Calculated mean nearest-neighbour distance, density and formation energy of crystals of space group P6_3/mmc that contain scandium

The values in the table are not measured but calculated: mean nearest-neighbour distance, density and formation energy for 21 crystals of space group P6_3/mmc that contain scandium, obtained with PBE in VASP 6.6.1. Unlike the other columns, the mean atomic mass comes straight from the formula and not from the calculations.

```
crystal	mean nearest-neighbour distance (Å)	density (g/cm³)	formation energy (eV/atom)	mean atomic mass (u)
Mg3Sc	2.95	1.90	0.210	29
Sc2Al	2.91	3.03	-0.352	39
Sc3Al	3.06	3.09	-0.266	40
CsScCl3	2.83	3.11	-2.012	57
ScInS3	2.56	3.60	-1.090	51
ScN	2.15	3.60	-1.816	29
MgScGe	2.80	4.08	-0.467	47
RbScO2	2.35	4.48	-2.666	41
ScGaO3	1.99	4.75	-2.683	33
ScInSe3	2.69	4.80	-0.958	79
Sc2In	3.00	4.87	-0.379	68
ScZn4InO7	2.01	5.30	-1.824	41
ScGaGe	2.75	5.64	-0.399	62
ScZn3	2.76	6.01	-0.304	60
Sc2GaFe3	2.58	6.15	-0.356	55
Sc2Pb	3.02	6.92	-0.345	99
Sc2Tl	3.00	6.95	-0.269	98
ScTaC2	2.26	8.81	-0.617	62
ScZnAu	2.74	9.34	-0.621	102
ScHf3	3.13	10.64	-0.004	145
ScAu3	2.95	14.26	-0.601	159
```

The largest mean nearest-neighbour distance in the table is that of ScHf3, at 3.13 Å. At the other end stands ScGaO3, with 1.99 Å. If we order the crystals by formation energy, the mean nearest-neighbour distance mostly increases along the list as well. Not every pair follows this. Although Sc2GaFe3 has a higher formation energy than CsScCl3 (-0.356 eV/atom against -2.012 eV/atom), its mean nearest-neighbour distance is smaller (2.58 Å against 2.83 Å). The trend also fails for ScZn3 and ScAu3: ScZn3 has the higher formation energy of the two (-0.304 eV/atom against -0.601 eV/atom), but its mean nearest-neighbour distance is smaller, 2.76 Å compared with 2.95 Å for ScAu3. Compare ScTaC2 with ScZnAu. Their formation energies are almost equal, -0.617 eV/atom and -0.621 eV/atom, while their mean nearest-neighbour distances differ clearly: 2.26 Å against 2.74 Å.